The table below lists the maximum shift of a host atom and defect formation energy of 17 zinc vacancies, calculated with MACE-MPA-0 in MACE.

```
crystal,crystal structure,defect,max. shift of a host atom (Å),defect formation energy (eV)
Zn4CdSeS4,Imm2,"Zn vacancy (site 4 of 4), cell of 29 atoms",0.140,3.48
Zn5HgSe6,Pm,"Zn vacancy (site 1 of 5), cell of 23 atoms",0.161,2.45
ZnCdO2,P3m1,"Zn vacancy (site 3 of 3), cell of 35 atoms",0.416,4.70
ZnTe,zinc blende,"Zn vacancy, cell of 31 atoms",0.124,0.67
ScZnInO4,R3m,"Zn vacancy, cell of 27 atoms",0.238,4.73
ZnAg3,P6_3/mmc,"Zn vacancy, cell of 23 atoms",0.022,0.88
Zn4CdO5,R3m,"Zn vacancy (site 2 of 4), cell of 29 atoms",0.250,4.99
ZnCdSnO4,Imma,"Zn vacancy, cell of 27 atoms",0.150,4.73
ScZnGaO4,R3m,"Zn vacancy, cell of 27 atoms",0.226,5.32
Zn2InCuSe4,I-42m,"Zn vacancy, cell of 31 atoms",0.149,1.79
Zn2CdTe3,P3m1,"Zn vacancy (site 2 of 2), cell of 23 atoms",0.159,1.63
ZnAl2S4,spinel,"Zn vacancy, cell of 27 atoms",0.061,3.24
Zr4ZnGeC2,P-6m2,"Zn vacancy, cell of 31 atoms",0.079,1.51
Mg2ZnO3,Cc,"Zn vacancy, cell of 35 atoms",0.374,4.50
Zn2HgS3,P6_3mc,"Zn vacancy (site 2 of 2), cell of 35 atoms",0.208,3.31
ZnCo2S4,spinel,"Zn vacancy, cell of 27 atoms",0.035,1.65
TiVZn6,P4/mmm,"Zn vacancy (next to 2 Ti, 2 V and 8 Zn), cell of 31 atoms",0.063,1.66
```

Of the crystals in the table, the Zn vacancy in ScZnGaO4 had the highest defect formation energy (5.32 eV) and the Zn vacancy in ZnTe the lowest defect formation energy (0.67 eV). Crystals with a higher defect formation energy mostly had a larger maximum shift of a host atom as well, though not in every case. Comparing the Zn vacancy in ZnAl2S4 with the Zn vacancy in Zn2CdTe3 gave an exception. The Zn vacancy in ZnAl2S4 had a higher defect formation energy, 3.24 eV against 1.63 eV, and still a maximum shift of a host atom that was smaller, 0.061 Å against 0.159 Å. The trend also failed for the Zn vacancy in ScZnGaO4 and the Zn vacancy in ZnCdO2. Although the Zn vacancy in ScZnGaO4 had a higher defect formation energy than the Zn vacancy in ZnCdO2 (5.32 eV vs. 4.70 eV), the maximum shift of a host atom of the Zn vacancy in ScZnGaO4 (0.226 Å) was smaller than that of the Zn vacancy in ZnCdO2 (0.416 Å).

We considered neutral defects only, with energies given for exchange of atoms with the pure elements.